Outward shift of the neighbours and maximum shift of a host atom in point defects in crystals that contain cadmium

The table holds calculated outward shift of the neighbours and maximum shift of a host atom. It covers 7 point defects in crystals that contain cadmium. The calculations used Stillinger-Weber in LAMMPS.

<table>
<tr><th>crystal</th><th>crystal structure</th><th>defect</th><th>mean outward shift of neighbours (Å)</th><th>max. shift of a host atom (Å)</th></tr>
<tr><td>Cd4Te2SeS</td><td>Pm</td><td>Te-on-S antisite, cell of 32 atoms</td><td>0.19</td><td>0.19</td></tr>
<tr><td>ZnCdTeSe</td><td>Cm</td><td>Zn-on-Cd antisite, +2.25% biaxial strain in the (11-20) plane, cell of 32 atoms</td><td>-0.12</td><td>0.12</td></tr>
<tr><td>CdHg5Te6</td><td>P31m</td><td>Hg-on-Te antisite (site 2 of 3), cell of 36 atoms</td><td>0.22</td><td>0.24</td></tr>
<tr><td>Cd5Se2S3</td><td>R3m</td><td>S vacancy (site 2 of 3), cell of 29 atoms</td><td>0.03</td><td>0.04</td></tr>
<tr><td>Cd2HgS3</td><td>P3m1</td><td>Hg-on-Cd antisite (site 2 of 2), cell of 24 atoms</td><td>0.01</td><td>0.01</td></tr>
<tr><td>Cd2SeS</td><td>P3m1</td><td>S-on-Cd antisite (next to 4 S), cell of 32 atoms</td><td>0.25</td><td>0.29</td></tr>
<tr><td>Zn4CdSe5</td><td>R3m</td><td>Cd-on-Zn antisite (site 2 of 4), cell of 30 atoms</td><td>0.11</td><td>0.13</td></tr>
</table>

There is a positive tendency. Where the maximum shift of a host atom is larger, the outward shift of the neighbours is mostly larger too. An exception: the Zn-on-Cd antisite in ZnCdTeSe has a larger maximum shift of a host atom than the S vacancy in Cd5Se2S3 (0.12 Å against 0.04 Å). Its outward shift of the neighbours is smaller all the same (-0.12 Å against 0.03 Å). The maximum shift of a host atom ranges from 0.01 Å for the Hg-on-Cd antisite in Cd2HgS3 to 0.29 Å for the S-on-Cd antisite in Cd2SeS.